**Point defects in crystals that contain silicon, with distance to the site's neighbours and change in volume per atom**

We calculated the distance to the site's neighbours and change in volume per atom of 10 point defects in crystals that contain silicon with rVV10, using the unnamed code. The table collects the results.

| crystal | crystal structure | defect | mean distance to neighbours (Å) | change in volume (%) |
|---|---|---|---|---|
| InSiTe3 | P-31m | S-doped, cell of 30 atoms | 2.153 | -1.480 |
| CuSiO3 | Pmma | Li-doped, cell of 40 atoms | 1.923 | -1.351 |
| YSiTe3 | P-31m | Cl-doped, cell of 30 atoms | 2.726 | -1.178 |
| SiBi4Te7 | P-3m1 | 25% Pb | 3.249 | -1.160 |
| SiTe2 | CdI2 type | Mn-doped, cell of 27 atoms | 2.691 | -0.665 |
| MgSiTe3 | R3m | Ge-doped, cell of 35 atoms | 2.954 | 0.529 |
| SiSnS4 | P-4m2 | As-doped, cell of 24 atoms | 2.424 | 1.048 |
| SiSe2 | Ibam | Sb-doped, cell of 48 atoms | 2.680 | 1.253 |
| SiS2 | CdI2 type | 11.1% Nb | 2.481 | 2.558 |
| NiSi2 | fluorite | Mg-doped, cell of 48 atoms | 2.576 | 3.132 |

The distance to the site's neighbours ranges from 1.923 Å for Li-doped CuSiO3 up to 3.249 Å for SiBi4Te7 with 25% Pb. Between the distance to the site's neighbours and the change in volume per atom there is no clear pattern here.